Minimum optical phonon frequency, volume per atom, maximum zone-centre phonon frequency without LO shift and band gap of crystals of space group P-6m2

Here we look at 14 crystals of space group P-6m2. For each one, the minimum optical phonon frequency, volume per atom, maximum zone-centre phonon frequency without LO shift and band gap were calculated with PBE+D4, using CP2K.

| crystal | min. optical phonon at Γ (cm⁻¹) | volume per atom (Å³) | max. phonon at Γ, no LO shift (cm⁻¹) | band gap (eV) |
|---|---|---|---|---|
| AlBN2 | -49.26 | 11.93 | 1207 | 2.21 |
| AlBAsN | -123.27 | 14.85 | 957 | 0.00 |
| GaBAsN | -133.49 | 15.52 | 916 | 0.00 |
| InBAsN | -99.61 | 17.92 | 719 | 0.00 |
| AlBP2 | -274.59 | 19.19 | 726 | 0.00 |
| AlBAs2 | -236.07 | 21.33 | 566 | 0.00 |
| Al2SeS | 27.48 | 22.78 | 488 | 1.19 |
| GaSe | 90.03 | 24.28 | 335 | 0.76 |
| GaTlS2 | 27.94 | 24.31 | 349 | 0.22 |
| GaInSe2 | 32.73 | 26.80 | 280 | 0.32 |
| In2SeS | 21.42 | 27.70 | 276 | 0.37 |
| GaTe | -50.75 | 29.68 | 328 | 0.19 |
| La2Se2S | -76.11 | 34.43 | 326 | 1.03 |
| InTe | 10.10 | 35.46 | 204 | 0.19 |

As a rule, crystals with a higher maximum zone-centre phonon frequency without LO shift have a smaller volume per atom, though there are exceptions. Compare GaTe with GaInSe2. Although GaTe has the higher maximum zone-centre phonon frequency without LO shift of the two (328 cm⁻¹ and 280 cm⁻¹), its volume per atom of 29.68 Å³ is larger than the 26.80 Å³ of GaInSe2. The 4 crystals that contain nitrogen have a mean volume per atom of 15.05 Å³, while the rest have a mean of 26.60 Å³. The volume per atom ranges from 11.93 Å³ for AlBN2 up to 35.46 Å³ for InTe. A word on reading the table: phonon frequencies listed as negative are really imaginary frequencies. Whenever one appears, the structure is not stable in this form.